Volume per atom and maximum zone-centre phonon frequency without LO shift of crystals that contain hafnium

For 7 crystals that contain hafnium, the table gives the volume per atom and maximum zone-centre phonon frequency without LO shift as calculated with AM05 using SIESTA. No calculation is needed for the mean atomic mass, which the formula fixes.

| crystal | structure | volume per atom (Å³) | max. phonon at Γ, no LO shift (cm⁻¹) | mean atomic mass (u) |
|---|---|---|---|---|
| ZrHfTiSiS8 | I-4 | 18.7 | 492.8 | 50.18 |
| Hf2Ag | I4/mmm | 19.8 | 162.5 | 154.95 |
| HfWO4 | P4/mmm | 10.2 | 639.6 | 71.05 |
| HfB2 | P6/mmm | 9.7 | 838.1 | 66.70 |
| SrHfO3 | cubic perovskite | 13.9 | 591.6 | 62.82 |
| HfSi | Cmmm | 16.9 | 321.6 | 103.29 |
| HfPbO3 | cubic perovskite | 14.0 | 571.3 | 86.74 |

The volume per atom ranges from 9.7 Å³ for HfB2 to 19.8 Å³ for Hf2Ag. The volume per atom mostly falls as the maximum zone-centre phonon frequency without LO shift rises across the table. One exception is ZrHfTiSiS8. It has a higher maximum zone-centre phonon frequency without LO shift than HfSi, 492.8 cm⁻¹ against 321.6 cm⁻¹, but a larger volume per atom, 18.7 Å³ against 16.9 Å³. A mean volume per atom of 12.7 Å³ holds for the 3 crystals that contain oxygen, and one of 16.3 Å³ for the others.